Below we give the work function, surface energy and density of states near the Fermi level for 17 films with (100) faces, as calculated with PBEsol in Quantum ESPRESSO 7.5.

```
crystal        crystal structure    film  work function (eV)  surface energy (J/m²)  DOS within 0.2 eV of the Fermi level (states/eV per atom)
Ca3Hg2(100)               P4/mbm   8.4 Å                 3.1                   0.74                                                        0.7
Zr2N(100)                 rutile  13.4 Å                 3.3                   2.64                                                        0.8
BaAl4(100)                I4/mmm  11.3 Å                 3.5                   0.90                                                        0.4
Hf2Mo2CN(100)               Cmmm   7.0 Å                 3.8                   2.37                                                        0.9
NbMo(100)                   P2/m   6.5 Å                 3.8                   3.22                                                        1.2
TaMo2(100)                  Fmmm   6.3 Å                 4.0                   3.68                                                        1.3
CaCo2P2(100)              I4/mmm   7.6 Å                 4.2                   1.52                                                        0.5
Mo2AsP(100)               Pmn2_1   4.9 Å                 4.6                   1.99                                                        0.6
NiPtGe2(100)              Pmn2_1   7.2 Å                 4.8                   1.52                                                        0.5
Pt2SiGe(100)              Pmn2_1   7.2 Å                 4.9                   1.53                                                        0.4
Ru2AsP(100)               Pmn2_1   9.6 Å                 4.9                   1.61                                                        0.7
PdSi(100)                   Pnma   5.6 Å                 5.0                   1.79                                                        0.4
Co2NiSi6(100)               Immm   7.5 Å                 5.1                   1.88                                                        0.5
WMoO4(100)                  Cmmm  10.5 Å                 5.1                   1.95                                                        0.4
VPt3(100)                 I4/mmm   7.7 Å                 5.2                   2.64                                                        1.1
RhRu5(100)                  C2/m  19.6 Å                 5.3                   2.98                                                        1.2
Cu3Se2(100)              P-42_1m   6.2 Å                 5.4                   1.16                                                        0.7
```

With 3.68 J/m², TaMo2(100) reaches the highest surface energy of the set. Ca3Hg2(100) marks the other end with 0.74 J/m². The surface energy and the density of states near the Fermi level follow a common trend: where the surface energy is higher, the density of states near the Fermi level is usually higher too. One exception is WMoO4(100): its surface energy is higher than that of Ca3Hg2(100) (1.95 J/m² against 0.74 J/m²), yet its density of states near the Fermi level is lower (0.4 states/eV per atom against 0.7 states/eV per atom). We find a further counterexample in PdSi(100) and Cu3Se2(100). With 1.79 J/m², PdSi(100) has the higher surface energy, while Cu3Se2(100) reaches 1.16 J/m². The density of states near the Fermi level of PdSi(100), however, is lower, at 0.4 states/eV per atom compared with 0.7 states/eV per atom for Cu3Se2(100). The 5 crystals that contain molybdenum have a mean surface energy of 2.64 J/m², and the remaining ones a mean surface energy of 1.74 J/m².